Calculations with PBE in VASP give the minimum optical phonon frequency, maximum zone-centre phonon frequency without LO shift and effective electron mass of 7 crystals that contain chlorine, collected in the table below.

<table>
<tr><th>crystal</th><th>structure</th><th>min. optical phonon at Γ (cm⁻¹)</th><th>max. phonon at Γ, no LO shift (cm⁻¹)</th><th>electron mass (mₑ)</th></tr>
<tr><td>Bi4PClO4</td><td>C2/m</td><td>-30.17</td><td>467.1</td><td>0.2</td></tr>
<tr><td>K3BrCl2</td><td>P-3m1</td><td>76.24</td><td>121.3</td><td>0.4</td></tr>
<tr><td>Cs3BrCl2</td><td>Immm</td><td>36.39</td><td>107.4</td><td>0.4</td></tr>
<tr><td>KNaCl2</td><td>P-3m1</td><td>91.81</td><td>196.6</td><td>0.4</td></tr>
<tr><td>ZnSnCl6</td><td>R-3</td><td>48.25</td><td>287.6</td><td>0.5</td></tr>
<tr><td>LiPdClO6</td><td>P312</td><td>108.48</td><td>688.3</td><td>1.6</td></tr>
<tr><td>LiNiClO6</td><td>P312</td><td>157.97</td><td>700.8</td><td>2.7</td></tr>
</table>

LiNiClO6 tops the list for effective electron mass with 2.7 mₑ, while Bi4PClO4 comes last with 0.2 mₑ. Where the effective electron mass is larger, the minimum optical phonon frequency is mostly higher too. ZnSnCl6 and KNaCl2 go against this tendency. ZnSnCl6 has the larger effective electron mass (0.5 mₑ against 0.4 mₑ), yet its minimum optical phonon frequency is lower than that of KNaCl2: 48.25 cm⁻¹ compared with 91.81 cm⁻¹. In the table below, a negative phonon frequency is the usual shorthand for an imaginary one, and an imaginary frequency means the structure is not stable in this form.